## Antimony-doped crystals and their change in volume per atom, distance to the site's neighbours and substitution energy

Below you'll find the change in volume per atom, distance to the site's neighbours and substitution energy of 13 antimony-doped crystals. Everything was calculated in the unnamed plane-wave code at the r2SCAN level.

| crystal | crystal structure | defect | change in volume (%) | mean distance to neighbours (Å) | substitution energy (eV) |
|---|---|---|---|---|---|
| MoSiC2 | P6_3mc | Sb-doped, cell of 32 atoms | 2.545 | 2.107 | 3.0 |
| Si7Sn | R3 | Sb-doped, cell of 32 atoms | -0.194 | 2.623 | 0.3 |
| Si2GeC | P3m1 | Sb-doped, cell of 36 atoms | 1.875 | 2.459 | 1.9 |
| Ti4Si5Ge3 | C2 | Sb-doped, cell of 36 atoms | 1.464 | 2.786 | 0.7 |
| MgPt5P | P4/mmm | Sb-doped, cell of 28 atoms | 3.142 | 2.578 | 1.6 |
| Zn3Ga2Se6 | R3 | Sb-doped, cell of 33 atoms | 1.360 | 2.578 | 2.5 |
| HfCo4Ge6 | I-42m | Sb-doped, cell of 33 atoms | 1.721 | 2.408 | 1.0 |
| Li2MgBi | P4/mmm | Sb-doped, cell of 32 atoms | -0.847 | 3.050 | -0.3 |
| Ge15Sn | P3m1 | Sb-doped, cell of 48 atoms | 1.431 | 2.659 | 0.8 |
| Pt2SiGe | Pm | Sb-doped, cell of 32 atoms | 1.872 | 2.781 | 0.9 |
| CaP | P-62m | Sb-doped, cell of 72 atoms | 0.805 | 2.578 | 0.8 |
| Sr3SnO | Pm-3m | Sb-doped, cell of 35 atoms | -0.360 | 3.662 | -0.5 |
| Si4GeSn3 | P-43m | Sb-doped, cell of 32 atoms | 1.920 | 2.654 | 0.9 |

Substitution energy and distance to the site's neighbours mostly pull in opposite directions in this table. Sb-doped Zn3Ga2Se6 and Sb-doped HfCo4Ge6 don't follow the trend. The substitution energy of Sb-doped Zn3Ga2Se6 is 2.5 eV, that of Sb-doped HfCo4Ge6 1.0 eV, yet Sb-doped Zn3Ga2Se6 has the larger distance to the site's neighbours: 2.578 Å against 2.408 Å. There's a further exception with Sb-doped Si7Sn and Sb-doped Pt2SiGe. The substitution energy of Sb-doped Pt2SiGe (0.9 eV) is higher than that of Sb-doped Si7Sn (0.3 eV), and yet the distance to the site's neighbours of Sb-doped Pt2SiGe, 2.781 Å, is larger than that of Sb-doped Si7Sn, 2.623 Å. The range of distance to the site's neighbours runs from 2.107 Å for Sb-doped MoSiC2 up to 3.662 Å for Sb-doped Sr3SnO.